Crystals of four elements: density and mean nearest-neighbour distance

Using the chgnet package with CHGNet 0.3.0+D3(BJ), the density and mean nearest-neighbour distance were calculated for 15 crystals of four elements, and the results are collected below. The mean atomic mass column follows from the formulas and is not an outcome of the calculations.

| crystal | density (g/cm³) | mean nearest-neighbour distance (Å) | mean atomic mass (u) |
|---|---|---|---|
| Cs2ScInBr6 (Fm-3m) | 3.9 | 2.9860 | 91 |
| CdCu2SnSe4 (I-42m) | 5.8 | 2.4600 | 84 |
| ScInCu2O4 (P-31m) | 5.5 | 1.9132 | 44 |
| Ca2ScVO6 (I4/m) | 3.9 | 2.0138 | 27 |
| Zn8Te3Se3S2 (Pm) | 5.3 | 2.4294 | 75 |
| Sr2HfSnO6 (P4/m) | 6.9 | 2.1784 | 57 |
| Zr2HfTiO8 (I-4) | 6.7 | 1.9808 | 45 |
| LuTiClO3 (C2/m) | 5.9 | 2.0587 | 51 |
| MnBi2Te2Se2 (R-3m) | 7.6 | 2.8741 | 127 |
| RbKMn2F6 (Fm-3m) | 3.8 | 2.3038 | 35 |
| LiV4BiO12 (P-1) | 4.8 | 1.7984 | 34 |
| Ba2HfTiO6 (Fm-3m) | 7.2 | 2.1871 | 60 |
| Zn2SiSnO6 (R3) | 6.2 | 1.8729 | 37 |
| GaBPN (P-6m2) | 3.5 | 1.8600 | 31 |
| Hf2TiVO8 (Cm) | 6.1 | 1.9038 | 49 |

The largest mean nearest-neighbour distance in the table belongs to Cs2ScInBr6 (2.9860 Å). The smallest belongs to LiV4BiO12 (1.7984 Å). A higher mean atomic mass is, for the most part, accompanied by a larger mean nearest-neighbour distance. The tendency does not hold for Zn2SiSnO6 compared with Ca2ScVO6. Although the mean atomic mass of Zn2SiSnO6 is higher, 37 u as opposed to 27 u, its mean nearest-neighbour distance of 1.8729 Å is smaller than the 2.0138 Å of Ca2ScVO6.